For 14 crystals that contain magnesium, the volume per atom and minimum direct gap were calculated with r2SCAN using VASP 6.6.1 and are given below.

```
crystal	volume per atom (Å³)	minimum direct gap (eV)
MgZn2Hg2S5 (Imm2)	22.5	1.447
Mg2TiSiO6 (R3)	9.4	3.962
Mg5ZnO6 (P31m)	11.8	3.675
CsMgI3 (P6_3/mmc)	42.0	3.825
MgSiN2 (R-3m)	8.4	6.037
MgSiO3 (C2/c)	10.7	5.645
MgCu2SiSe4 (Pmn2_1)	21.9	1.350
MgHCl (P6_3/mmc)	19.6	3.728
CsMg4AsN2 (P4/mmm)	20.0	0.855
MgF2 (rutile)	10.7	8.106
MgSiO3 (Cmcm)	8.1	6.023
Mg3HgTe2S2 (P3m1)	28.3	0.989
MgGe3O7 (C2)	11.1	3.745
MgPbSe2 (R-3m)	24.9	1.422
```

Of the crystals listed, CsMgI3 has the largest volume per atom (42.0 Å³) and MgSiO3 (Cmcm) the smallest (8.1 Å³). The volume per atom and the minimum direct gap tend to run in opposite directions: a larger volume per atom usually comes with a smaller minimum direct gap. CsMgI3 does not follow this tendency: its volume per atom is larger than that of CsMg4AsN2 (42.0 Å³ compared with 20.0 Å³), yet its minimum direct gap is larger (3.825 eV compared with 0.855 eV).